## Distance to the site's neighbours and change in volume per atom of point defects in crystals that contain hafnium

For 15 point defects in crystals that contain hafnium, we calculated the distance to the site's neighbours and change in volume per atom with r2SCAN+D3(BJ)-ATM as implemented in the unnamed plane-wave code.

```
crystal      crystal structure                                                              defect  mean distance to neighbours (Å)  change in volume (%)
HfW2O8                   P-3m1                                          Mo-doped, cell of 33 atoms                           1.7642                -0.103
Hf3TiO8                  P-43m                                          Nb-doped, cell of 48 atoms                           1.9675                 0.518
HfWO4                     Cmmm                       25% Sb, −1% biaxial strain in the (001) plane                           2.2331                 2.554
HfTaC2                    R-3m                                           B-doped, cell of 28 atoms                           2.2886                 0.655
HfTa3C4                  Pm-3m                                           O-doped, cell of 32 atoms                           2.3619                 0.170
Hf3Te2S4                  P3m1                                          Nb-doped, cell of 36 atoms                           2.5319                -1.142
HfPtSi                    Pnma                                                            12.5% Au                           2.5430                 0.638
HfS2                 CdI2 type                                                            12.5% Cl                           2.6534                -0.585
HfTi2Pt4Sb4              I-42m                                          Nb-doped, cell of 44 atoms                           2.6589                 0.321
HfTiSi2Ge2                F222                                                              25% Sc                           2.7863                 0.229
Hf5Te4                    I4/m                                          Cl-doped, cell of 27 atoms                           2.7955                -1.455
HfTe2                CdI2 type  Bi-doped, −2% biaxial strain in the (0001) plane, cell of 27 atoms                           2.9775                 0.002
ZrHf2Se6                  C2/m                                          Bi-doped, cell of 54 atoms                           3.0244                 0.767
ZrHfTe2Se2                P3m1                                                              25% Bi                           3.1537                -0.497
Zr4Hf                    P-6m2                                                               25% Y                           3.3027                 1.704
```

No consistent trend connects the change in volume per atom with the distance to the site's neighbours in this table. Across the table, the change in volume per atom spans from -1.455 % for Cl-doped Hf5Te4 up to 2.554 % for HfWO4 with 25% Sb.